**Crystals that contain chlorine: effective electron mass, band gap and mean nearest-neighbour distance**

Calculations with r2SCAN+D3(BJ) in VASP gave the effective electron mass, band gap and mean nearest-neighbour distance listed here for 12 crystals that contain chlorine.

```
crystal,electron mass (mₑ),band gap (eV),mean nearest-neighbour distance (Å)
HCl (Cmc2_1),0.5,6.5,1.30
BeBrCl (Ima2),0.6,6.4,2.08
H3CCl (P2_1/c),1.6,5.8,1.23
RbCdCl3 (cubic perovskite),0.3,2.5,2.81
RbPbCl3 (cubic perovskite),0.3,2.3,3.03
Li3AgCl4 (Pm-3m),0.3,2.3,2.63
Hg2ICl (I4mm),0.3,2.0,2.57
Bi4S4I3Cl (Pm),0.4,2.0,2.77
Bi2Se2ICl (Pmn2_1),0.4,1.8,2.84
PCl5 (P4/nmm),0.6,1.6,2.06
InCuCl4 (C2/m),0.6,0.9,2.51
CuBiSeCl2 (Cmcm),0.4,0.9,2.61
```

RbPbCl3 has the largest mean nearest-neighbour distance, 3.03 Å, while H3CCl has the smallest, 1.23 Å. Crystals with a larger mean nearest-neighbour distance mostly have a smaller effective electron mass. Bi2Se2ICl departs from this pattern relative to Hg2ICl. Its mean nearest-neighbour distance is larger, 2.84 Å against 2.57 Å, while its effective electron mass is larger, 0.4 mₑ against 0.3 mₑ.